In this table you will find 10 crystals of space group I-42m that contain oxygen. I computed their band gaps with PBE, running VASP 6.6.1. For the structures I relied on a prior relaxation with PBEsol, a separate method from the one behind these numbers. The mean atomic mass is taken from the formula, so it is not a calculated result like the rest of the table.

| crystal | mean atomic mass (u) | band gap (eV) |
|---|---|---|
| SrRu2PbO6 | 59 | 0.00 |
| SrCaRu2O6 | 43 | 0.00 |
| Ta3GeO8 | 62 | 0.00 |
| ZrHfNb2O8 | 49 | 0.00 |
| GeSn3O8 | 46 | 1.04 |
| ZrAl2PbO6 | 45 | 2.02 |
| Hf3TiO8 | 59 | 3.42 |
| SrHf2PbO6 | 75 | 3.49 |
| BaSrZr2O6 | 50 | 3.60 |
| Zr3GeO8 | 40 | 4.12 |

I can make out no clear relation between mean atomic mass and band gap in this table.